### The density of states near the Fermi level and Fermi velocity of crystals with the bcc structure

We consider here 11 crystals with the bcc structure, whose density of states near the Fermi level and Fermi velocity were computed with WC in FLEUR MaX-R8.1 and are listed in the table that follows. All structures had been relaxed beforehand at the PBEsol level.

| crystal | DOS within 0.2 eV of the Fermi level (states/eV per atom) | mean Fermi velocity (×10⁵ m/s) |
|---|---|---|
| V | 1.7 | 4.088 |
| Cr | 0.7 | 5.449 |
| Nb | 1.5 | 5.702 |
| Bi | 0.6 | 13.715 |
| Rb | 0.9 | 7.311 |
| Sb | 0.6 | 14.486 |
| Tl | 0.4 | 12.868 |
| Au | 0.3 | 14.039 |
| Pb | 0.6 | 13.439 |
| K | 0.7 | 8.382 |
| Mo | 0.6 | 8.100 |

Taken as a whole, the table shows the density of states near the Fermi level decreasing as the Fermi velocity increases, albeit not in every case. Compare Sb with Tl. With 14.486 ×10⁵ m/s against 12.868 ×10⁵ m/s, Sb has a higher Fermi velocity, yet its density of states near the Fermi level of 0.6 states/eV per atom is higher than the 0.4 states/eV per atom of Tl. The extremes of density of states near the Fermi level are found in V (1.7 states/eV per atom) and Au (0.3 states/eV per atom).